Crystals of space group Pmmm, calculated mean nearest-neighbour distance and density of states near the Fermi level

Calculations with r2SCAN in VASP 6.6.1 were carried out for 12 crystals of space group Pmmm. The table lists the resulting mean nearest-neighbour distance and density of states near the Fermi level.

| crystal | mean nearest-neighbour distance (Å) | DOS within 0.2 eV of the Fermi level (states/eV per atom) |
|---|---|---|
| ZrNbSiGe | 2.6819 | 0.54 |
| Mn2Zn4FePt | 2.6570 | 0.43 |
| TiAlCoPt | 2.6117 | 0.72 |
| Al3Ni | 2.6092 | 0.38 |
| Ti3WSi2Ge2 | 2.5779 | 0.49 |
| HfTi2VSi4 | 2.5700 | 0.54 |
| TiAl2NiCu4 | 2.5694 | 0.56 |
| Ti3VSi4 | 2.5676 | 0.59 |
| Ti2NbVSi4 | 2.5460 | 0.52 |
| Na3InO2 | 2.2530 | 0.21 |
| Ta3VC4 | 2.1808 | 0.38 |
| TiVC2 | 2.0886 | 0.55 |

The mean nearest-neighbour distance and the density of states near the Fermi level appeared unrelated for this set. The highest density of states near the Fermi level in the table belonged to TiAlCoPt, at 0.72 states/eV per atom, and the lowest to Na3InO2, at 0.21 states/eV per atom. Calculations of this kind did not show whether all of these crystals could be synthesised, and some were known only as hypothetical structures.